## Table of band gap, layer spacing and ionisation energy for sheets that contain bromine

Band gap, layer spacing and ionisation energy were calculated for 7 sheets that contain bromine with r2SCAN+rVV10 in the unnamed plane-wave code and are collected below.

```
crystal         form  band gap (eV)  layer spacing (Å)  ionisation energy (eV)
HfBrN       3 layers            2.5              8.630                     6.4
CrBr2       4 layers            0.8              6.148                     5.3
GeSnI2Br2   2 layers            1.9              6.720                     6.0
MoTe4Br     2 layers            1.2              6.671                     5.2
AlBr3       2 layers            4.4              6.223                     7.3
NiBr2       2 layers            1.7              6.136                     6.6
LiBiBr2Cl2  3 layers            3.0              4.968                     7.0
```

The highest ionisation energy belongs to AlBr3 (7.3 eV) and the lowest to MoTe4Br (5.2 eV). Crystals with a larger band gap mostly have a higher ionisation energy as well. HfBrN vs NiBr2: the band gap of HfBrN is larger (2.5 eV vs 1.7 eV), its ionisation energy lower (6.4 eV vs 6.6 eV). Contrary to the trend.